This table covers 12 single layers that contain sulfur. For each, the energy above the bulk, work function and density of states near the Fermi level were computed with r2SCAN+D3(BJ). VASP was used.

| crystal | energy above the bulk (J/m²) | work function (eV) | DOS within 0.2 eV of the Fermi level (states/eV per atom) |
|---|---|---|---|
| HfTaNb2S8 | 0.43 | 5.57 | 0.355 |
| Nb2PdSe2S4 | 0.44 | 5.44 | 0.168 |
| Nb2PdS6 | 0.44 | 5.70 | 0.151 |
| ReWMo2S8 | 0.44 | 4.18 | 0.304 |
| TaMoS4 | 0.47 | 6.09 | 0.397 |
| VMoS4 | 0.48 | 6.09 | 0.472 |
| Nb2W2MoS10 | 0.48 | 5.97 | 0.333 |
| NbMoS4 | 0.49 | 6.16 | 0.452 |
| TaWS4 | 0.49 | 5.97 | 0.379 |
| VWMoS6 | 0.49 | 5.90 | 0.377 |
| VWS4 | 0.50 | 5.97 | 0.439 |
| VS2 | 0.50 | 5.57 | 0.760 |

At the top of the range in density of states near the Fermi level stands VS2, with 0.760 states/eV per atom. At the bottom stands Nb2PdS6, with 0.151 states/eV per atom. When the crystals are compared, a higher density of states near the Fermi level is usually matched by a higher energy above the bulk. Against this tendency, the energy above the bulk of VMoS4 (0.48 J/m²) is lower than that of TaWS4 (0.49 J/m²), although VMoS4 has a higher density of states near the Fermi level (0.472 states/eV per atom against 0.379 states/eV per atom). The crystals that contain vanadium number 4. A mean density of states near the Fermi level of 0.512 states/eV per atom is found for them, against 0.317 states/eV per atom for the rest.